For this exercise I calculated the maximum atomic spin moment and band gap on the k-point mesh of 11 crystals of three elements with r2SCAN, running VASP 6.6.1, and collected the results in the table below. Before these calculations, I relaxed the crystal structures with a different method, PBE+U. A gap below 0.1 eV counts as zero. I did not calculate the mean atomic mass. It comes directly from the chemical formula.

```
crystal	structure	max. spin moment of an atom (μB)	mean atomic mass (u)	gap on the k-point mesh (eV)
NaCo4F13	I-4	3.1	28.1	1.4
Li5MnO4	Aea2	3.6	15.4	1.1
CrAg2F5	C2/c	2.9	45.3	1.8
CoSO4	Pnma	2.7	25.8	1.8
NaCrF5	Pmc2_1	2.0	24.3	0.8
SrCr2F8	C2/m	2.9	31.2	1.9
Cr6MoO12	R-3	2.9	31.6	0.7
InCoF4	P2_1/c	2.8	41.6	0.2
CsMnF5	Pmc2_1	2.8	40.4	2.5
Rb3NiF6	P-1	0.9	42.9	0.0
FeSb2F12	I-42d	3.7	35.2	0.9
```

Sorting the table by maximum atomic spin moment does not bring the band gap on the k-point mesh values into any recognizable order. The largest maximum atomic spin moment in the table belongs to FeSb2F12 (3.7 μB), the smallest to Rb3NiF6 (0.9 μB).